In this exercise we look at 9 crystals that contain scandium. Their effective electron mass, band gap and mean nearest-neighbour distance were calculated with PBE, using VASP 6.6.1, and are listed in the table.

```
crystal     structure  electron mass (mₑ)  band gap (eV)  mean nearest-neighbour distance (Å)
ScTaO4         Cmc2_1               2.259          3.438                               1.9704
ScNbGe2O6        Amm2               1.100          2.947                               1.9279
La2ScAl3O9       Cmmm               0.942          2.183                               2.0161
ScAl2In2N5       C2/m               0.201          1.767                               2.1286
ScZnInO4          R3m               0.255          1.726                               2.0553
YScGaInN4        Pmm2               0.606          1.571                               2.2349
Sc2AlInN4          Cm               0.530          1.313                               2.1731
ScCrAu2O4       P-3m1               0.854          1.044                               2.0672
ScTlS2           R-3m               0.874          0.836                               2.7636
```

In most cases, a crystal with a larger mean nearest-neighbour distance has a smaller band gap. YScGaInN4 goes against this tendency. Its mean nearest-neighbour distance is larger than that of ScCrAu2O4 (2.2349 Å against 2.0672 Å), yet its band gap, 1.571 eV, is larger than the 1.044 eV of ScCrAu2O4. Of all the crystals listed, ScTlS2 has the largest mean nearest-neighbour distance (2.7636 Å) and ScNbGe2O6 the smallest (1.9279 Å).